For 8 point defects in crystals that contain nitrogen we have calculated the maximum atomic spin moment, distance to the site's neighbours and substitution energy with PBE, and the runs were done in VASP. The results are tabulated below.

```
crystal    crystal structure                      defect  max. spin moment of an atom (μB)  mean distance to neighbours (Å)  substitution energy (eV)
Sr2NCl                  R-3m  In-doped, cell of 28 atoms                               0.2                            2.369                       2.0
V3Sb3N8                   R3  Ge-doped, cell of 28 atoms                               0.2                            2.385                       1.8
ScN                rock salt  Gd-doped, cell of 32 atoms                               6.7                            2.348                       1.4
Al3GaInN5                R3m  Hg-doped, cell of 40 atoms                               0.2                            2.233                       2.9
AlBN2                  P-4m2  Pb-doped, cell of 32 atoms                               0.1                            2.163                       8.7
La2PN                   R-3m  Pr-doped, cell of 28 atoms                               1.6                            2.698                      -0.2
ZnSiN2                   R3m   C-doped, cell of 28 atoms                               0.2                            1.738                       3.2
GaN              zinc blende  Eu-doped, cell of 32 atoms                               6.1                            2.246                       1.0
```

On the whole, crystals with a higher substitution energy have a smaller maximum atomic spin moment. The tendency is not without exceptions. It does not hold for Gd-doped ScN against Pr-doped La2PN: substitution energy 1.4 eV against -0.2 eV, but maximum atomic spin moment 6.7 μB against 1.6 μB, so the maximum atomic spin moment of Gd-doped ScN is larger. The highest substitution energy in the table belongs to Pb-doped AlBN2 (8.7 eV), and the lowest to Pr-doped La2PN (-0.2 eV).

For the defect energies, atoms are exchanged with the pure elements, and the defects carry no charge.